Listed here are 9 point defects in crystals that contain nitrogen together with their change in volume per atom and distance to the site's neighbours. All values were obtained from MACE-MPA-0 calculations carried out in MACE 0.3.16.

```
crystal     crystal structure                                                             defect  change in volume (%)  mean distance to neighbours (Å)
Ge3N4                   I-43d                                                            12.5% O                 2.042                             1.97
Th2SbN2                I4/mmm  Bi-doped, −2% biaxial strain in the (001) plane, cell of 25 atoms                 0.732                             3.88
Hf4N3                  I4/mmm                                                            6.67% P                 2.677                             2.44
Si3N4                   Fd-3m                                         Ce-doped, cell of 28 atoms                 7.156                             2.20
Zr8CN7                   C2/m                                          O-doped, cell of 32 atoms                 0.124                             2.38
ZrN                      Cmcm                 6.25% C, −1.5% biaxial strain in the (11-20) plane                 0.182                             2.28
AlIn5Sb4N2                 Pm                                                             20% Ge                −1.593                             1.91
YSc2InN4                I-4m2                                                           12.5% Ti                −0.660                             2.24
Sc3Al2N5                 Immm                                                              10% C                 1.585                             2.17
```

The distance to the site's neighbours and the change in volume per atom of these crystals show no evident connection.